Computed net spin moment per atom and Fermi velocity of crystals that contain cobalt

For 10 crystals that contain cobalt, I calculated the net spin moment per atom and Fermi velocity with PW91, using SIESTA 5.4.2. The values are collected below. The crystal structures had been relaxed with PBEsol before these calculations. Note that the mean atomic mass column comes from the chemical formula, not from the calculations.

```
crystal	net moment per atom (μB)	mean atomic mass (u)	mean Fermi velocity (×10⁵ m/s)
Co2CuW (P3m1)	0.627	91.3	2.7
CoCuAg2 (C2/m)	0.423	84.6	2.9
FeCoNiPd (Pmmm)	1.406	70.0	3.5
MnCo2Sb (Heusler)	1.499	73.6	4.9
Fe2CoNi (Pmmm)	1.830	57.3	3.1
Co3Pd (Pmmm)	1.389	70.8	3.0
InFeCo2 (Heusler)	1.298	72.1	5.4
Mn2CoNi (P4/mmm)	2.179	56.9	2.7
MnCo2Ge (Heusler)	1.250	61.4	5.2
CoNiPt2 (Pmmm)	0.829	126.9	3.3
```

Comparing the Fermi velocity with the net spin moment per atom across the table, no consistent relation emerges.